The table below lists layer spacing, energy above the bulk and mean nearest-neighbour distance for 8 sheets that contain bismuth, all calculated with MACE-MPA-0+D3(BJ) in MACE.

```
crystal         form  layer spacing (Å)  energy above the bulk (J/m²)  mean nearest-neighbour distance (Å)
MnBi2Te4    2 layers             13.721                          0.55                                 2.97
Bi2Te3      3 layers             10.245                          0.48                                 3.10
Bi5SbTe8Se  2 layers             10.167                          0.47                                 3.06
Bi2Sb2Te5S  3 layers             10.034                          0.42                                 2.94
Bi2TeSe2    3 layers              9.756                          0.39                                 2.95
Bi3AsSe6    2 layers              9.432                          0.35                                 2.79
AlBiS3      3 layers              9.189                          0.30                                 2.43
BiAsN2F2    2 layers              6.417                          0.43                                 1.84
```

In most cases a larger layer spacing goes along with a higher energy above the bulk. Bi2TeSe2 and BiAsN2F2 are a case where it does not hold. Bi2TeSe2 has 9.756 Å for layer spacing and BiAsN2F2 has 6.417 Å, yet the energy above the bulk of Bi2TeSe2 is lower, at 0.39 J/m² against 0.43 J/m². MnBi2Te4 comes out on top for energy above the bulk with 0.55 J/m², while AlBiS3 sits at the bottom with 0.30 J/m². Taking the 5 crystals that contain tellurium as one group, their mean energy above the bulk is 0.46 J/m², while the rest of the table averages 0.36 J/m².